The following table holds the isotopically pure lattice thermal conductivity at 300 K, lattice parameter a and lattice parameter b of 6 crystals of space group P2_1/c. The values come from calculations in the unnamed plane-wave code with PBEsol.

```json
[
  {"crystal": "IrAs2", "lattice thermal conductivity at 300 K, single isotopes (W/(m K))": 31, "a (Å)": 6.06, "b (Å)": 6.0768},
  {"crystal": "RhAs2", "lattice thermal conductivity at 300 K, single isotopes (W/(m K))": 29, "a (Å)": 6.05, "b (Å)": 6.0729},
  {"crystal": "CoAs2", "lattice thermal conductivity at 300 K, single isotopes (W/(m K))": 28, "a (Å)": 5.85, "b (Å)": 5.8044},
  {"crystal": "ZrO2", "lattice thermal conductivity at 300 K, single isotopes (W/(m K))": 11, "a (Å)": 5.13, "b (Å)": 5.2116},
  {"crystal": "HfO2", "lattice thermal conductivity at 300 K, single isotopes (W/(m K))": 12, "a (Å)": 5.10, "b (Å)": 5.1770},
  {"crystal": "TiO2", "lattice thermal conductivity at 300 K, single isotopes (W/(m K))": 11, "a (Å)": 4.78, "b (Å)": 4.8614}
]
```

Across the table, the isotopically pure lattice thermal conductivity at 300 K mostly increases with the lattice parameter b. ZrO2 and HfO2 depart from this tendency. The lattice parameter b of ZrO2 is larger (5.2116 Å against 5.1770 Å), but its isotopically pure lattice thermal conductivity at 300 K is lower (11 W/(m K) against 12 W/(m K)). Splitting the table gives 3 crystals that contain oxygen, with a mean isotopically pure lattice thermal conductivity at 300 K of 11 W/(m K). The other crystals average 29 W/(m K).